Calculated formation energy, mean nearest-neighbour distance and density: crystals that contain scandium

Calculated formation energy, mean nearest-neighbour distance and density are given here for 10 crystals that contain scandium. The method is PBE+D3(BJ), and the program is the unnamed code. The mean atomic mass is not a calculated result. It follows from the formula.

| crystal | formation energy (eV/atom) | mean atomic mass (u) | mean nearest-neighbour distance (Å) | density (g/cm³) |
|---|---|---|---|---|
| Sc2TeSeS (R3m) | −1.60 | 65.7 | 2.6346 | 4.5 |
| Sc4Te3Se3 (Pm) | −1.40 | 80.0 | 2.7936 | 5.8 |
| ScInS3 (P3m1) | −1.18 | 51.2 | 2.4619 | 3.6 |
| ScGaN2 (P-4m2) | −1.03 | 35.7 | 2.0114 | 4.6 |
| ScNbSe4 (P-6m2) | −0.92 | 75.6 | 2.6471 | 5.6 |
| ScTaP2Cl2 (P2/m) | −0.78 | 59.8 | 2.4822 | 4.9 |
| ScB5N6 (P3m1) | −0.75 | 15.3 | 1.5510 | 2.4 |
| Sc2Bi2AsCl (P3m1) | −0.65 | 103.0 | 2.8879 | 6.8 |
| ScBiSb2Te6 (Pm) | −0.42 | 126.3 | 2.9553 | 6.7 |
| ScAs3Te2Se (R3m) | −0.25 | 86.3 | 2.7473 | 6.1 |

The mean nearest-neighbour distance ranges from 1.5510 Å for ScB5N6 to 2.9553 Å for ScBiSb2Te6. Crystals with a higher mean atomic mass mostly have a larger mean nearest-neighbour distance as well. The rule has exceptions. One exception is ScAs3Te2Se. Its mean atomic mass of 86.3 u exceeds the 80.0 u of Sc4Te3Se3. Its mean nearest-neighbour distance, 2.7473 Å, is nevertheless smaller than the 2.7936 Å of Sc4Te3Se3.